# Computed band gap and mean nearest-neighbour distance of films that contain tin

The data set covers 8 films that contain tin. For each crystal it gives band gap and mean nearest-neighbour distance, calculated with PBE using the unnamed code.

<table>
<tr><th>crystal</th><th>crystal structure</th><th>film</th><th>band gap (eV)</th><th>mean nearest-neighbour distance (Å)</th></tr>
<tr><td>Si3GeSnC3(11-20)</td><td>P3m1</td><td>8.5 Å</td><td>0.000</td><td>1.959</td></tr>
<tr><td>Sr2HfSnO6(100)</td><td>I4/m</td><td>5.8 Å</td><td>2.833</td><td>2.099</td></tr>
<tr><td>Si4Ge4SnC(100)</td><td>Imm2</td><td>3.8 Å</td><td>0.000</td><td>2.266</td></tr>
<tr><td>SnS2(110)</td><td>I-42d</td><td>15.2 Å</td><td>1.428</td><td>2.392</td></tr>
<tr><td>NaSnP(11-20)</td><td>P6_3mc</td><td>3.9 Å</td><td>0.815</td><td>2.606</td></tr>
<tr><td>VSn2(010)</td><td>Fddd</td><td>7.1 Å</td><td>0.000</td><td>2.690</td></tr>
<tr><td>CuAuSn8(100)</td><td>C222</td><td>10.0 Å</td><td>0.000</td><td>2.736</td></tr>
<tr><td>Cs2SnI6(111)</td><td>Fm-3m</td><td>13.9 Å</td><td>0.486</td><td>3.177</td></tr>
</table>

The mean nearest-neighbour distances and the band gaps in this table are not clearly related.